## Exercise: outward shift of the neighbours, maximum shift of a host atom and defect formation energy for a set of tantalum vacancies

Using VASP with r2SCAN, the outward shift of the neighbours, maximum shift of a host atom and defect formation energy were calculated for each of 12 tantalum vacancies, and the table records the results.

| crystal | crystal structure | defect | mean outward shift of neighbours (Å) | max. shift of a host atom (Å) | defect formation energy (eV) |
|---|---|---|---|---|---|
| Na2TaZnO4 | P-6m2 | Ta vacancy, cell of 31 atoms | 0.674 | 1.399 | 3.489 |
| TiTaNb2N4 | P3m1 | Ta vacancy, cell of 31 atoms | 0.089 | 0.215 | 3.495 |
| TaWMo2C4 | P3m1 | Ta vacancy, cell of 31 atoms | 0.084 | 0.100 | 4.200 |
| ZrTa2C3 | P2/m | Ta vacancy (site 3 of 3), cell of 23 atoms | 0.059 | 0.108 | 5.729 |
| TiTa3C4 | Cmmm | Ta vacancy (site 1 of 2), cell of 31 atoms | 0.059 | 0.144 | 4.562 |
| Ta3NbC4 | P-6m2 | Ta vacancy (site 2 of 2), cell of 31 atoms | 0.057 | 0.112 | 4.029 |
| Ta3Nb2C5 | C2/m | Ta vacancy (site 2 of 2), cell of 29 atoms | 0.053 | 0.152 | 3.689 |
| TaMoN2 | P-3m1 | Ta vacancy, cell of 35 atoms | 0.023 | 0.125 | 1.289 |
| TaC | rock salt | Ta vacancy, cell of 31 atoms | 0.019 | 0.067 | 3.886 |
| Ta2WMoN4 | P3m1 | Ta vacancy (site 2 of 2), cell of 31 atoms | 0.015 | 0.110 | 0.666 |
| TaVC2 | P4/mmm | Ta vacancy, cell of 31 atoms | −0.021 | 0.139 | 4.905 |
| Ta | bcc | Ta vacancy, cell of 31 atoms | −0.166 | 0.166 | 3.000 |

Knowing the outward shift of the neighbours of a crystal in this set did not tell us much about its defect formation energy. At one end of the range stood the Ta vacancy in Na2TaZnO4, with an outward shift of the neighbours of 0.674 Å, the largest outward shift of the neighbours in the table. At the other end stood the Ta vacancy in Ta, with −0.166 Å.